## Calculated elastic constant C11, formation energy, minimum direct gap and shear modulus for crystals that contain phosphorus

Here we look at 11 crystals that contain phosphorus. For each one, the table gives the elastic constant C11, formation energy, minimum direct gap and shear modulus as calculated with PBE using Quantum ESPRESSO 7.5.

| crystal | C11 (GPa) | formation energy (eV/atom) | minimum direct gap (eV) | shear modulus (GPa) |
|---|---|---|---|---|
| B3PN2 (I-4m2) | 588.53 | -0.494 | 1.659 | 248.20 |
| AlGa4P5 (I-4) | 135.78 | -0.470 | 1.877 | 50.34 |
| RbPb2PBr2 (P-6m2) | 38.93 | -0.817 | 0.287 | 12.95 |
| AlGa2As2P (I-4m2) | 133.76 | -0.413 | 1.077 | 43.44 |
| LiBeP (P4/nmm) | 174.01 | -0.603 | 1.595 | 42.88 |
| Ga2PN (P-4m2) | 213.99 | -0.214 | 0.449 | 64.57 |
| Al2GaP3 (P3m1) | 154.28 | -0.566 | 1.987 | 48.49 |
| LiZnP (half-Heusler) | 125.00 | -0.568 | 1.509 | 51.19 |
| AlInP2 (R3m) | 127.32 | -0.410 | 1.425 | 38.05 |
| Al3P2N (I-4m2) | 196.64 | -0.657 | 0.819 | 56.32 |
| Al2SbP (P-4m2) | 119.33 | -0.331 | 0.631 | 36.43 |

One trend stands out: when the elastic constant C11 is higher, the shear modulus is in most cases higher too. Looking closely, LiBeP and LiZnP do not fit the pattern. The elastic constant C11 is 174.01 GPa for LiBeP and 125.00 GPa for LiZnP, while the shear modulus is 42.88 GPa for LiBeP and 51.19 GPa for LiZnP, so the shear modulus of LiBeP is lower. Among these crystals, B3PN2 has the highest elastic constant C11 (588.53 GPa). The lowest value, 38.93 GPa, is found for RbPb2PBr2.